## A survey of density of states near the Fermi level and change in volume per atom in indium-doped crystals

Here we compare 8 indium-doped crystals in terms of their density of states near the Fermi level and change in volume per atom. The values were computed with PBEsol, using the unnamed plane-wave code.

| crystal | crystal structure | defect | DOS within 0.4 eV of the Fermi level (states/eV per atom) | change in volume (%) |
|---|---|---|---|---|
| CdSe | rock salt | In-doped, cell of 54 atoms | 0.2 | 0.28 |
| Ag3Au | I4/mmm | In-doped, cell of 32 atoms | 0.3 | 0.72 |
| ZnCdO2 | R-3m | In-doped, cell of 28 atoms | 0.0 | 1.12 |
| W4Si7Ge | Amm2 | In-doped, cell of 36 atoms | 0.2 | 1.78 |
| TiTaSi4 | F222 | In-doped, cell of 36 atoms | 0.3 | 1.87 |
| Ni2SiGe | P2_1/m | In-doped, cell of 32 atoms | 0.3 | 2.27 |
| CoSi2 | fluorite | In-doped, cell of 24 atoms | 0.4 | 3.38 |
| BaRuO3 | R-3m | In-doped, cell of 30 atoms | 0.6 | 3.43 |

The density of states near the Fermi level is highest for In-doped BaRuO3 (0.6 states/eV per atom) and lowest for In-doped ZnCdO2 (0.0 states/eV per atom). Crystals with a larger change in volume per atom mostly show a higher density of states near the Fermi level too, even if a few do not follow this pattern. Compare In-doped W4Si7Ge with In-doped Ag3Au. Although In-doped W4Si7Ge has the larger change in volume per atom (1.78 % versus 0.72 %), its density of states near the Fermi level of 0.2 states/eV per atom is lower than that of In-doped Ag3Au, which is 0.3 states/eV per atom.